The table lists net spin moment per atom, degree of spin polarisation near the Fermi level and Fermi velocity for 12 crystals that contain cobalt. All values were calculated at the WC level with FLEUR MaX-R8.1. Crystal structures were relaxed with PBEsol before these calculations.

```
crystal   structure  net moment per atom (μB)  degree of spin polarisation (%)  mean Fermi velocity (×10⁵ m/s)
Co2NiPt        C2/m                     1.093                            66.47                             3.0
MnCoRuSi      F-43m                     1.000                            98.71                             1.8
Co2AuSn      P4/mmm                     0.301                            62.87                             2.1
CoPd        WC type                     1.071                            73.07                             3.4
Co2Pd          Immm                     1.254                            75.50                             2.9
CoCu3         P-6m2                     0.373                            44.58                             4.4
Fe2CoGe       F-43m                     1.251                            35.58                             3.9
Ga2FeCo      P4/mmm                     0.085                            48.66                             2.7
Al3Co          R-3m                     0.124                            18.90                             5.1
VCo2           Immm                     0.411                            36.18                             2.4
CoCu3          Cmmm                     0.323                            47.50                             3.4
CoMo           R-3m                     0.173                             2.71                             4.3
```

A higher Fermi velocity mostly goes with a lower degree of spin polarisation near the Fermi level. CoPd departs from the tendency relative to VCo2: Fermi velocity 3.4 ×10⁵ m/s against 2.4 ×10⁵ m/s, degree of spin polarisation near the Fermi level 73.07 % against 36.18 %. Its degree of spin polarisation near the Fermi level is thus higher although its Fermi velocity is higher. The highest degree of spin polarisation near the Fermi level in the table is that of MnCoRuSi (98.71 %), the lowest that of CoMo (2.71 %).